# Crystals that contain aluminium: density and volume per atom

For 13 crystals that contain aluminium, the density and volume per atom were computed with PBE, using the unnamed code. The results are given in the table.

| crystal | density (g/cm³) | volume per atom (Å³) |
|---|---|---|
| AlGa5N6 (P4/mmm) | 6.7 | 9.5 |
| Al6CoNi5 (P4/mmm) | 5.9 | 12.0 |
| Al5Ni3Pt2 (P4/mmm) | 8.8 | 13.2 |
| Al10Ni4Pd4PtRu (Pm) | 7.5 | 13.5 |
| Zr3AlN4 (P-43m) | 5.2 | 14.2 |
| Ca2Al3O3 (P4/nmm) | 2.9 | 15.0 |
| Al3Cl (P6/mmm) | 2.3 | 20.8 |
| AlIn2N3 (Cmmm) | 3.5 | 23.4 |
| GaAlAs2 (P-4m2) | 4.3 | 23.6 |
| AlGa2As3 (I-4m2) | 4.6 | 23.6 |
| RbAl2 (P6_3/mmc) | 2.9 | 26.4 |
| Al3Pd2Si (P6/mmm) | 3.1 | 28.3 |
| KAl (Fd-3m) | 1.9 | 28.5 |

Crystals with a higher density mostly have a smaller volume per atom, though this is a tendency and not a strict rule. GaAlAs2 and Ca2Al3O3 go against this trend. GaAlAs2 has the higher density of the two (4.3 g/cm³ against 2.9 g/cm³), yet its volume per atom (23.6 Å³) is larger than that of Ca2Al3O3 (15.0 Å³). Density is mean atomic mass over volume per atom. For GaAlAs2 the volume per atom is larger than for Ca2Al3O3, but the mean atomic mass is also larger, 61.64 u against 26.14 u, and this is what makes GaAlAs2 the denser crystal. Another exception is found for Al3Pd2Si and Al3Cl. With 3.1 g/cm³, Al3Pd2Si has a higher density than Al3Cl with 2.3 g/cm³, while the volume per atom of Al3Pd2Si (28.3 Å³) is larger than that of Al3Cl (20.8 Å³). The larger volume per atom of Al3Pd2Si would by itself lower its density. What makes Al3Pd2Si denser than Al3Cl is the mass of its atoms: on average 53.65 u, against 29.10 u for Al3Cl. Averaged over the 3 crystals that contain nickel, the density is 7.4 g/cm³. For the remaining crystals the mean is 3.7 g/cm³. Looking at the density column, the largest value is 8.8 g/cm³ for Al5Ni3Pt2 and the smallest is 1.9 g/cm³ for KAl.

With PBE, calculated volumes are usually a little larger than measured, and the densities correspondingly a little too low.